We ran HSE06@PBE calculations in GPAW 26.7.0 on 13 crystals that contain cadmium and collected their band gaps in the table below. We did not relax the structures again here. They come from an earlier relaxation with PBEsol. The mean atomic mass is not a calculated result. It follows directly from the formula.

| crystal | structure | band gap (eV) | mean atomic mass (u) |
|---|---|---|---|
| Cd4HgTe5 | Imm2 | 1.11 | 128.82 |
| MgCdHgTe3 | P3m1 | 1.09 | 120.02 |
| Cd2PI | P3m1 | 0.85 | 95.67 |
| ZnIn4CdSe8 | C2 | 1.63 | 90.63 |
| Be2Cd4Te3Se3 | P3m1 | 1.09 | 90.61 |
| MgZnCd2Se4 | Amm2 | 1.97 | 78.80 |
| SrCd2P2 | P-3m1 | 1.57 | 74.88 |
| ZnCdCl4 | I-4 | 5.01 | 53.27 |
| BeCd3O4 | P3m1 | 1.44 | 51.28 |
| RbKCd2F6 | Fm-3m | 5.03 | 46.34 |
| Mg7CdTe2S6 | P3m1 | 1.54 | 45.63 |
| Sr3CdF8 | Pm-3m | 7.08 | 43.94 |
| CdSiO3 | Cm | 2.46 | 37.70 |

Of all the entries, Sr3CdF8 has the largest band gap, at 7.08 eV, and Cd2PI has the smallest, at 0.85 eV. On the whole, the mean atomic mass goes down as the band gap goes up. Expect some exceptions. An exception to watch for is ZnIn4CdSe8. Its band gap of 1.63 eV is above the 1.44 eV of BeCd3O4, and still its mean atomic mass (90.63 u) is higher than that of BeCd3O4 (51.28 u). We see the same kind of break with MgZnCd2Se4 and Mg7CdTe2S6 too. For band gap, MgZnCd2Se4 has 1.97 eV and Mg7CdTe2S6 has 1.54 eV, so the band gap of MgZnCd2Se4 is larger. For mean atomic mass, however, MgZnCd2Se4 has 78.80 u and Mg7CdTe2S6 has 45.63 u, which means the mean atomic mass of MgZnCd2Se4 is higher.